# Calculated values of mean nearest-neighbour distance, electron affinity and work function across sheets that contain selenium

The table that follows reports the mean nearest-neighbour distance, electron affinity and work function of 6 sheets that contain selenium, each calculated with PBE+D3(BJ) in VASP.

```
crystal,form,mean nearest-neighbour distance (Å),electron affinity (eV),work function (eV)
ReSeS,single layer,2.45,3.917,4.257
TiSeS,3 layers,2.47,5.787,5.386
MoSe2,2 layers,2.53,3.946,5.048
TiSe2,"turned 180°, Se over Se",2.54,5.621,5.316
GeSe2,single layer,2.57,5.798,5.530
TiSnSe4,2 layers,2.59,5.369,5.705
```

The values of the electron affinity span from 3.917 eV, found for ReSeS, to 5.798 eV, found for GeSe2. Crystals with a larger electron affinity tend to have a larger work function as well.

An exception is TiSeS: its electron affinity is larger than that of TiSnSe4 (5.787 eV against 5.369 eV), yet its work function is smaller (5.386 eV against 5.705 eV). Of the entries, 3 crystals contain titanium, and their mean electron affinity is 5.592 eV, whereas the remaining crystals average 4.554 eV.